Table of net spin moments per atom outside the frozen 4f shells: crystals that contain iron

Calculations with PBE in VASP give the net spin moments per atom outside the frozen 4f shells of the 10 crystals that contain iron collected in the table. The mean atomic mass needs no calculation of this kind, since it follows from the formula alone.

| crystal | mean atomic mass (u) | net moment per atom, without frozen 4f (μB) |
|---|---|---|
| HoFe4Bi12 (Immm) | 170.4 | 0.00 |
| Tb5Fe2Si (I4/mcm) | 116.8 | 0.00 |
| Tb2FeGe3 (Pnma) | 98.6 | 0.00 |
| Tm4Zr5Fe2As4 (P4/mbm) | 102.9 | 0.03 |
| ErFe4Sb12 (Im-3) | 108.9 | 0.06 |
| NdV4Tl7Fe (Imm2) | 141.1 | 0.15 |
| BaHo2FeS5 (I4/mcm) | 75.9 | 0.44 |
| TbAlFe (Amm2) | 80.6 | 0.54 |
| HoFe6Ge6 (Cmcm) | 72.0 | 0.88 |
| Nd2Ga5Fe12 (R-3m) | 68.8 | 1.29 |

Crystals with a larger net spin moment per atom outside the frozen 4f shells mostly have a lower mean atomic mass. Not every pair fits, however. For NdV4Tl7Fe and Tb2FeGe3 the net spin moment per atom outside the frozen 4f shells is 0.15 μB and 0.00 μB, and the mean atomic mass is 141.1 u and 98.6 u, so the larger net spin moment per atom outside the frozen 4f shells here goes with the higher mean atomic mass.